**The density and maximum zone-centre phonon frequency without LO shift of crystals that contain rhenium**

This table contains the density and maximum zone-centre phonon frequency without LO shift of 14 crystals that contain rhenium. All values were obtained from calculations with MACE-MPA-0 in MACE 0.3.16.

| crystal | structure | density (g/cm³) | max. phonon at Γ, no LO shift (cm⁻¹) |
|---|---|---|---|
| Na2ReMoO6 | R-3 | 5.8 | 638.3 |
| Re3MoO12 | Im-3m | 6.4 | 848.8 |
| Sc2ReO5 | P4/n | 6.4 | 755.9 |
| ReWO6 | Pmma | 6.9 | 945.5 |
| LiRePb2O6 | Fm-3m | 9.1 | 794.5 |
| NbReSi2Ge2 | Cm | 9.2 | 297.8 |
| Fe7RhRe4Si4 | P-43m | 11.6 | 346.6 |
| NiReGe | half-Heusler | 11.7 | 193.8 |
| InAgPdRe | F-43m | 12.5 | 164.0 |
| NiReBi | half-Heusler | 13.7 | 170.7 |
| Cr3Re7 | P3m1 | 17.0 | 214.9 |
| Re3P | I-42m | 17.5 | 452.6 |
| Ta2ReW3 | Cmm2 | 18.4 | 184.5 |
| Re7W3 | P3m1 | 19.9 | 157.3 |

Among these crystals, the density is highest for Re7W3 (19.9 g/cm³) and lowest for Na2ReMoO6 (5.8 g/cm³). On the whole, the density is lower where the maximum zone-centre phonon frequency without LO shift is higher. Compared with NiReGe, Re3P has the higher maximum zone-centre phonon frequency without LO shift (452.6 cm⁻¹ against 193.8 cm⁻¹) and nevertheless the higher density (17.5 g/cm³ against 11.7 g/cm³), contrary to the tendency. Among the 5 crystals that contain oxygen, the density averages 6.9 g/cm³, whereas the remaining crystals average 14.6 g/cm³.